### The Drude plasma energy and volume per atom of crystals of the CsCl type

The table lists the Drude plasma energy and volume per atom of 8 crystals of the CsCl type. All values were calculated with RPBE in VASP.

```
crystal  Drude plasma energy (eV)  volume per atom (Å³)
LaZn                         4.40                  27.7
YZn                          4.15                  23.8
ZrOs                         4.72                  17.9
ZrRu                         4.53                  17.8
TiRu                         4.56                  14.9
GaRu                         7.18                  14.2
AlRh                         4.78                  13.8
CoB                          4.95                   7.8
```

The range of the Drude plasma energy runs from 4.15 eV for YZn to 7.18 eV for GaRu. The Drude plasma energy and the volume per atom tend to move in opposite directions. A higher Drude plasma energy mostly comes with a smaller volume per atom.

LaZn and YZn do not fit the tendency. LaZn has a higher Drude plasma energy (4.40 eV, against 4.15 eV for YZn). Its volume per atom is larger all the same (27.7 Å³, against 23.8 Å³). The mean Drude plasma energy is 5.42 eV for the 3 crystals that contain ruthenium. It is 4.60 eV for the others.